The table below covers 8 crystals that contain zirconium. Its columns give the Poisson's ratio and effective hole mass. None of these values was measured. They come from PBE+D3(BJ) calculations in GPAW 26.7.0.

```
crystal           Poisson's ratio  hole mass (mₑ)
ZrPI (P3m1)                0.2049           1.056
ZrBrN (Pmmn)               0.2148           0.704
ZrHfSeS3 (P3m1)            0.2143           0.293
ZrPCl (P3m1)               0.2297           1.220
ZrS2 (CdI2 type)           0.2152           0.606
ZrHfS4 (P-3m1)             0.2130           0.636
ZrPtS4 (P2/m)              0.2457           0.526
ZrIN (Pmmn)                0.2225           0.376
```

The highest Poisson's ratio belongs to ZrPtS4 (0.2457). The lowest Poisson's ratio belongs to ZrPI (0.2049). The effective hole mass and the Poisson's ratio do not follow each other in any clear way in this set.